# Results for point defects in crystals that contain antimony: defect formation energy and maximum gap near the Fermi level

The following table gives calculated values for 9 point defects in crystals that contain antimony: the defect formation energy and maximum gap near the Fermi level, obtained with PBEsol in Quantum ESPRESSO.

```
crystal     crystal structure                                                                         defect  defect formation energy (eV)  max. gap near the Fermi level (eV)
ScPdSb                   Imm2  Sb-on-Sc antisite, +0.75% biaxial strain in the (110) plane, cell of 24 atoms                         2.936                               0.294
NbFeSb           half-Heusler                                            Nb-on-Sb antisite, cell of 24 atoms                         2.627                               0.307
Al2Ga2Sb3P              P-4m2                                               H interstitial, cell of 33 atoms                         1.214                               0.360
Li3Sb                P6_3/mmc                                              Sb interstitial, cell of 25 atoms                         0.712                               0.431
NaBeSb               P6_3/mmc  Sb-on-Be antisite, −1.6% biaxial strain in the (0001) plane, cell of 24 atoms                         1.585                               0.560
SnBiSbTe4                   –                                     Bi-on-Sb antisite, sheet, cell of 28 atoms                        −0.256                               0.663
B2SbAs                    R3m                                                   Sb vacancy, cell of 27 atoms                         4.865                               0.833
Al4Sb3As                   Cm                                            Sb-on-As antisite, cell of 32 atoms                         0.473                               0.924
Ba2SbI                   P3m1                                             Sb-on-I antisite, cell of 36 atoms                         3.946                               1.214
```

The maximum gap near the Fermi level does not rise or fall with the defect formation energy in any consistent manner here. No crystal in the table has a maximum gap near the Fermi level above that of the Sb-on-I antisite in Ba2SbI, which is 1.214 eV, and none has one below that of the Sb-on-Sc antisite in ScPdSb, which is 0.294 eV. All defects are taken as neutral. Their energies refer to atoms exchanged with the pure elements.